## Values of longitudinal speed of sound, entropy at 298 K and linear thermal expansion coefficient at 300 K in crystals that contain palladium

Below you will find 8 crystals that contain palladium, each with its longitudinal speed of sound, entropy at 298 K and linear thermal expansion coefficient at 300 K as calculated in VASP with PBEsol.

```
crystal,structure,longitudinal speed of sound (km/s),entropy at 298 K (J/(K·mol of atoms)),linear thermal expansion at 300 K (×10⁻⁶/K)
TaPd,P4/mmm,4.78,37.06,8
PdAsSe,P2_13,4.70,34.30,8
PdBiSe,P2_13,3.72,41.44,9
LuPdSb,half-Heusler,4.12,39.26,10
AlPd,P2_13,5.82,28.52,10
YPd3,Cu3Au type,4.75,37.64,12
Ca2CdPd2,Immm,4.11,40.31,14
CaPd2As2,I4/mmm,4.43,40.59,16
```

As a rough guide, the crystals whose longitudinal speed of sound is higher are mostly the ones whose entropy at 298 K is lower. An example that does not fit is TaPd, whose longitudinal speed of sound of 4.78 km/s is higher than the 4.70 km/s of PdAsSe, while its entropy at 298 K, at 37.06 J/(K·mol of atoms), is higher than the 34.30 J/(K·mol of atoms) of PdAsSe. Of the crystals in the table, AlPd has the highest longitudinal speed of sound (5.82 km/s) and PdBiSe the lowest longitudinal speed of sound (3.72 km/s).